The table below lists the effective electron mass, band gap and effective hole mass of 8 crystals that contain tin, calculated with PW91 in FLEUR. The crystal structures used here had been relaxed beforehand with PBEsol. Unlike the other columns, the mean atomic mass is not calculated but simply read off from the formula.

| crystal | structure | electron mass (mₑ) | mean atomic mass (u) | band gap (eV) | hole mass (mₑ) |
|---|---|---|---|---|---|
| ZrSnO4 | Cmmm | 0.37 | 46 | 2.217 | 1.62 |
| HfTiSn2O8 | P-1 | 1.03 | 49 | 2.110 | 1.80 |
| BaSnNCl | R3m | 0.36 | 76 | 1.533 | 0.78 |
| ZnSnO3 | R32 | 0.19 | 46 | 1.207 | 1.70 |
| RbKSn2O3 | R-3m | 0.29 | 59 | 1.116 | 0.21 |
| SnC | P6_3mc | 0.09 | 65 | 0.876 | 0.22 |
| SnC | zinc blende | 0.08 | 65 | 0.781 | 0.18 |
| Ag2SnBr6 | Fm-3m | 0.46 | 90 | 0.525 | 1.00 |

In the table, HfTiSn2O8 has the largest effective hole mass and SnC (zinc blende) the smallest, with values of 1.80 mₑ and 0.18 mₑ respectively. We can see a general tendency here: where the effective hole mass is larger, the effective electron mass is mostly larger as well.

The tendency does not hold for ZnSnO3 and BaSnNCl. With a larger effective hole mass (1.70 mₑ against 0.78 mₑ), ZnSnO3 still has a smaller effective electron mass (0.19 mₑ against 0.36 mₑ). Among the crystals, 4 contain oxygen. Their effective hole mass averages 1.33 mₑ, and that of the others averages 0.55 mₑ.